## Minimum optical phonon frequency, lattice parameter a and elastic constant C33 in crystals of space group R-3m that contain fluorine

We use UPET to calculate, with PET-MAD-S 1.6+D3(BJ), the minimum optical phonon frequency, lattice parameter a and elastic constant C33 of 7 crystals of space group R-3m that contain fluorine. The table collects the results.

| crystal | min. optical phonon at Γ (cm⁻¹) | a (Å) | C33 (GPa) |
|---|---|---|---|
| SrCaI2F2 | 17.57 | 4.117 | 25.21 |
| BaCdCl2F2 | −134.86 | 4.967 | 53.36 |
| BaZnCl2F2 | −175.96 | 5.155 | 27.18 |
| NaYF4 | 116.51 | 3.893 | 76.47 |
| NaBiF4 | 79.95 | 4.061 | 45.74 |
| BaHgCl2F2 | −100.73 | 5.218 | 42.95 |
| NaPF4 | −356.79 | 3.860 | 83.75 |

In this table, the lattice parameter a and the minimum optical phonon frequency show no clear relation. Of all entries, NaYF4 shows the highest minimum optical phonon frequency (116.51 cm⁻¹), while NaPF4 shows the lowest minimum optical phonon frequency (−356.79 cm⁻¹). With a lattice parameter a of 3.893 Å for NaYF4 and 3.860 Å for NaPF4, the two are close. Their minimum optical phonon frequency is not: 116.51 cm⁻¹ and −356.79 cm⁻¹. Read the negative entries in the table as imaginary frequencies. Wherever one appears, the structure is unstable as given. We cannot tell from such calculations whether every crystal here can be made. A few of them exist only on paper.